**Table of density, mean nearest-neighbour distance and band gap for crystals of space group F-43m**

With LDA in CP2K, the density, mean nearest-neighbour distance and band gap were calculated for 10 crystals of space group F-43m, and the table collects the results.

| crystal | density (g/cm³) | mean nearest-neighbour distance (Å) | band gap (eV) |
|---|---|---|---|
| SiCO4 | 2.2 | 1.398 | 6.7 |
| Mg4SiSnO8 | 4.3 | 1.856 | 3.5 |
| NaVAgF6 | 3.5 | 2.001 | 0.0 |
| MgSc4ZnO8 | 4.1 | 2.027 | 3.6 |
| ZnIn4CdO8 | 6.9 | 2.112 | 1.1 |
| Zn8SeS6O | 4.7 | 2.206 | 0.5 |
| CsKInAgBr6 | 4.7 | 2.896 | 0.0 |
| Zn2InHg | 9.6 | 2.925 | 0.0 |
| Zn2HgSn | 9.5 | 2.944 | 0.0 |
| CsRbSnI6 | 5.0 | 3.110 | 0.0 |

The mean nearest-neighbour distance ranges from 1.398 Å for SiCO4 to 3.110 Å for CsRbSnI6. On the whole, the mean nearest-neighbour distance rises with the density, though not in every case. A counterexample is ZnIn4CdO8, whose density of 6.9 g/cm³ is higher than the 4.7 g/cm³ of CsKInAgBr6, while its mean nearest-neighbour distance, 2.112 Å, is smaller than the 2.896 Å found for CsKInAgBr6. A further exception is Zn2InHg. Its density of 9.6 g/cm³ is higher than that of CsRbSnI6 (5.0 g/cm³), yet its mean nearest-neighbour distance of 2.925 Å is smaller than the 3.110 Å of CsRbSnI6. As is usual for LDA, the calculated band gaps tend to be smaller than measured ones. With LDA, volumes usually come out slightly too small and densities correspondingly slightly too high.